For 9 crystals of three elements I have computed the band gaps with LDA, using VASP. The results are collected in the table below. The crystal structures used here had previously been relaxed with r2SCAN+D3(BJ). I have included the mean atomic mass for reference. It is taken from the formula, not computed.

```
crystal,structure,band gap (eV),mean atomic mass (u)
Sn3TeSe8,R-3m,0.000,92.96
Zr3TiTe8,R-3m,0.000,111.86
ZrSi3S8,P2/m,0.000,36.00
Bi3SbTe6,Cm,0.263,151.43
Zr2Se3S,Cm,0.334,75.24
B2AsN,Amm2,0.336,27.64
WSeS,C2/m,0.941,98.29
Bi2TeS2,R-3m,1.032,121.94
FeC5O5,C2/c,3.554,17.81
```

The band gap gives little indication of the mean atomic mass here. The two do not appear to be related in any clear way.